### Computed mean nearest-neighbour distance, density, minimum optical phonon frequency and maximum zone-centre phonon frequency without LO shift for crystals of space group Pmmm

Each row of the table belongs to one of 11 crystals of space group Pmmm and gives mean nearest-neighbour distance, density, minimum optical phonon frequency and maximum zone-centre phonon frequency without LO shift, calculated with SevenNet-0 in SevenNet 0.13.0.

```
crystal	mean nearest-neighbour distance (Å)	density (g/cm³)	min. optical phonon at Γ (cm⁻¹)	max. phonon at Γ, no LO shift (cm⁻¹)
BaSrHfTiO6	2.1834	6.68	-273	757.8
Nb4CO3	2.1851	7.75	-231	766.5
Hg4TeSeS2	2.8504	9.04	-163	153.9
AlRhRu	2.5515	7.44	-137	400.5
Hg3Pb3Te5S	3.0839	8.38	-122	107.7
BaSrZrSnO6	2.2579	6.00	-77	742.3
CdPb3S4	2.8794	7.01	-57	252.0
TaNb3O8	2.0266	6.68	52	608.8
NiAgPd4Sn2	2.8048	10.51	55	167.0
Si2GeSnO8	1.8482	5.39	76	904.1
MnFeCoNi5	2.4636	8.66	112	290.7
```

A tendency is clear: where the density is higher, the maximum zone-centre phonon frequency without LO shift is mostly lower. Nb4CO3 runs against this: its density is higher than that of TaNb3O8 (7.75 g/cm³ against 6.68 g/cm³), yet its maximum zone-centre phonon frequency without LO shift, 766.5 cm⁻¹, is higher than the 608.8 cm⁻¹ of TaNb3O8. At the top of the range, NiAgPd4Sn2 reaches a density of 10.51 g/cm³. At the bottom stands Si2GeSnO8 with 5.39 g/cm³. On average, the density is 6.50 g/cm³ for the 5 crystals that contain oxygen and 8.51 g/cm³ for the others. Reading the table: each phonon frequency listed with a minus sign is imaginary. Where one appears, the structure is not stable as given.